Point defects in crystals that contain titanium: density of states near the Fermi level and distance to the site's neighbours

The table lists the density of states near the Fermi level and distance to the site's neighbours of 11 point defects in crystals that contain titanium, calculated with r2SCAN in VASP 6.6.1.

```
crystal     crystal structure                      defect  DOS within 0.4 eV of the Fermi level (states/eV per atom)  mean distance to neighbours (Å)
HfTiCN                   P4mm                    12.5% Zr                                                      0.245                             2.26
TiNbC2                   R-3m                     12.5% B                                                      0.289                             2.23
TiRuMo2N2                Imm2                       25% W                                                      0.498                             2.11
ZrTi2                   P-6m2  Ta-doped, cell of 36 atoms                                                      1.078                             2.93
ZrHfTi2Si4                P-1  In-doped, cell of 32 atoms                                                      0.363                             2.77
Ti6Al16Ir7              Fm-3m  Sn-doped, cell of 29 atoms                                                      0.377                             2.73
TiTa3W2N6                P3m1                     5.56% P                                                      0.303                             2.37
TiTa3Si8                 C222                    12.5% As                                                      0.268                             2.75
Zr2HfTi3N6                 Cm                     16.7% S                                                      0.398                             2.48
TiAl6Mo                P4/mmm  Hg-doped, cell of 32 atoms                                                      0.305                             2.83
ZrTiNO                    R3m                      25% Nb                                                      0.395                             2.24
```

In this set of crystals, the distance to the site's neighbours does not follow the density of states near the Fermi level in any clear way.